The table lists the formation energy, mean nearest-neighbour distance and effective hole mass of 16 crystals of space group I-4m2, calculated with PBEsol in Quantum ESPRESSO 7.5.

```
crystal	formation energy (eV/atom)	mean nearest-neighbour distance (Å)	hole mass (mₑ)
Cd5TeSe4	-0.511	2.6598	0.114
BaLiGaP2	-0.825	2.6316	0.253
Cd5TeSe2S2	-0.528	2.6001	0.157
Mg4CdSe3S2	-1.154	2.5105	0.609
MgCd2S3	-0.892	2.4863	0.409
Al2InAs2P	-0.375	2.4550	0.201
AlGa2As2P	-0.375	2.4114	0.170
Zn5SeS4	-0.787	2.3334	0.354
Zn3Be2Se4S	-0.730	2.3097	0.339
Ga2InB2P5	-0.116	2.1791	0.227
ScAlIn2N4	-0.663	2.1389	0.795
YNbO4	-3.156	2.0066	2.785
ZrGeO4	-2.525	1.9315	5.263
YTaGe2O8	-2.452	1.8186	2.579
ZrSiGeSnO8	-2.414	1.7652	2.440
YTaSi2O8	-3.056	1.7170	2.430
```

The mean nearest-neighbour distance ranges from 1.7170 Å for YTaSi2O8 to 2.6598 Å for Cd5TeSe4. Crystals with a larger effective hole mass mostly have a smaller mean nearest-neighbour distance. Mg4CdSe3S2 and Ga2InB2P5 run counter to this tendency. The effective hole mass of Mg4CdSe3S2 (0.609 mₑ) exceeds that of Ga2InB2P5 (0.227 mₑ), whereas the mean nearest-neighbour distance of Mg4CdSe3S2 (2.5105 Å) is larger than that of Ga2InB2P5 (2.1791 Å).